The following values of effective electron mass and effective hole mass were calculated for 19 crystals that contain aluminium with PBEsol, using VASP 6.6.1.

\begin{tabular}{lrr}
\hline
crystal & electron mass (mₑ) & hole mass (mₑ) \\
\hline
AlGa4As5 (I-4) & 0.04 & 0.105 \\
AlInAsP (Pmm2) & 0.10 & 0.177 \\
Al2SbAs (P3m1) & 0.12 & 0.243 \\
AlCuSeS (Pmm2) & 0.17 & 0.405 \\
Al4SbAs3 (I-42m) & 0.18 & 0.210 \\
YAlN2 (R3m) & 0.25 & 2.164 \\
Y3Al2InN6 (Cm) & 0.26 & 0.685 \\
AlGa3P4 (P3m1) & 0.29 & 0.299 \\
Sc2AlGaN4 (P4/mmm) & 0.29 & 0.252 \\
YSc4AlGaN7 (Cm) & 0.32 & 0.460 \\
GaAlN2 (C2/m) & 0.32 & 0.633 \\
Al4GaP5 (R3m) & 0.33 & 0.316 \\
Al2SbAs (Pmn2\_1) & 0.35 & 0.329 \\
Al2O3 (R-3c) & 0.38 & 1.221 \\
Ba4Y2ScAlSe10 (Cm) & 0.44 & 0.433 \\
AlGaB3N5 (R3m) & 0.44 & 0.974 \\
La2YAlO6 (P3m1) & 0.61 & 3.944 \\
K2Al2Sb2O7 (P-3m1) & 0.68 & 2.949 \\
ZrAl2O5 (Cmcm) & 1.49 & 1.134 \\
\hline
\end{tabular}

ZrAl2O5 shows the largest effective electron mass, 1.49 mₑ, while AlGa4As5 shows the smallest effective electron mass, 0.04 mₑ. As a rule, though with exceptions, the crystals with a larger effective electron mass also have a larger effective hole mass. The tendency does not hold for Al2SbAs (Pmn2_1) and YAlN2. Although Al2SbAs (Pmn2_1) has the larger effective electron mass, 0.35 mₑ compared with 0.25 mₑ, its effective hole mass of 0.329 mₑ is smaller than the 2.164 mₑ of YAlN2. One more deviation occurs between Al4GaP5 and Y3Al2InN6. Despite the larger effective electron mass of Al4GaP5 (0.33 mₑ, compared with 0.26 mₑ for Y3Al2InN6), its effective hole mass is smaller: 0.316 mₑ against 0.685 mₑ. Averaged over the 4 crystals that contain oxygen, the effective electron mass is 0.79 mₑ, against 0.26 mₑ for the rest.